**A table of calculated density of states near the Fermi level and lattice parameter c for crystals with the hcp structure**

The table lists the density of states near the Fermi level and lattice parameter c of 10 crystals with the hcp structure, calculated with revTPSS in VASP.

| crystal | DOS within 0.2 eV of the Fermi level (states/eV per atom) | c (Å) |
|---|---|---|
| Os | 0.57 | 4.3088 |
| Mo | 1.28 | 4.8457 |
| Nb | 1.39 | 5.1739 |
| Co | 0.82 | 3.9787 |
| Hf | 0.79 | 5.0002 |
| Ti | 1.02 | 4.6019 |
| Al | 0.41 | 4.6976 |
| V | 1.71 | 4.6256 |
| Tc | 0.97 | 4.3701 |
| Cd | 0.24 | 5.5075 |

We found no systematic connection between the lattice parameter c and the density of states near the Fermi level here. Despite a similar lattice parameter c, 4.6019 Å for Ti and 4.6256 Å for V, their density of states near the Fermi level differed markedly, at 1.02 states/eV per atom and 1.71 states/eV per atom.